The table lists 8 crystals that contain oxygen together with their effective hole mass and band gap, calculated with LDA in SIESTA 5.4.2. The structures used here are those obtained earlier by relaxation with PBE.

```
crystal     structure  hole mass (mₑ)  band gap (eV)
BaTiAl2O6      P4/mmm           1.764          0.367
K3Nb2SbO9      P4/mmm           1.401          0.486
ZrGeO4           Cmmm           1.731          1.025
Ba2TiSnO6      P4/mmm           1.270          1.367
Ba2ZnHgO4          P2           5.023          1.573
Ba2SrTi3O9         Pm           1.443          2.152
ZrTiO4       I4_1/amd           3.073          3.244
YScO3            P2/m           0.874          3.387
```

The effective hole mass ranges from 0.874 mₑ for YScO3 to 5.023 mₑ for Ba2ZnHgO4. Within this table, the effective hole mass and the band gap show no clear relation.